The table below lists ionisation energy, band gap and electron affinity for 10 films that contain arsenic, calculated with r2SCAN+rVV10 in VASP 6.6.1. Before these calculations, all crystal structures were relaxed with PBEsol.

| crystal | crystal structure | film | ionisation energy (eV) | band gap (eV) | electron affinity (eV) |
|---|---|---|---|---|---|
| CoAs2(010) | P2_1/c | 5.8 Å | 5.1 | 0.35 | 4.75 |
| Ga2AsN(11-20) | P3m1 | 5.4 Å | 5.3 | 0.80 | 4.47 |
| Al5As3P2(100) | I-4m2 | 7.9 Å | 5.8 | 1.45 | 4.33 |
| GaAs(110) | – | 10 Å, As at the surface | 5.2 | 1.01 | 4.21 |
| Al3InBi3As(010) | Cm | 11.1 Å | 4.6 | 0.53 | 4.11 |
| AlIn2Sb2As(11-20) | P3m1 | 11.1 Å | 5.0 | 0.91 | 4.10 |
| In2SbAs(110) | – | 9 Å, As at the surface | 4.9 | 0.89 | 4.05 |
| Ga5Sb4As(010) | Cm | 8.5 Å | 4.8 | 0.84 | 3.98 |
| Al3Ga2AsP4(11-20) | R3m | 3.9 Å | 6.0 | 2.28 | 3.72 |
| AlGaInAs3(11-20) | P3m1 | 4.1 Å | 5.6 | 1.94 | 3.62 |

Of all entries, Al3Ga2AsP4(11-20) has the largest band gap, at 2.28 eV. CoAs2(010) has the smallest, at 0.35 eV. Band gap tends to follow ionisation energy: the entries with a higher ionisation energy mostly show a larger band gap. The tendency breaks for CoAs2(010) and Ga5Sb4As(010). Although the ionisation energy of CoAs2(010) (5.1 eV) is higher than that of Ga5Sb4As(010) (4.8 eV), the band gap of CoAs2(010) (0.35 eV) is smaller than that of Ga5Sb4As(010) (0.84 eV). A further exception is Ga2AsN(11-20) against AlIn2Sb2As(11-20). Ga2AsN(11-20) has 5.3 eV for ionisation energy and AlIn2Sb2As(11-20) has 5.0 eV, so Ga2AsN(11-20) has the higher ionisation energy, while the band gap of Ga2AsN(11-20) (0.80 eV) is smaller than that of AlIn2Sb2As(11-20) (0.91 eV). 5 of the crystals contain aluminium. Their mean band gap is 1.42 eV, compared with 0.78 eV for the rest.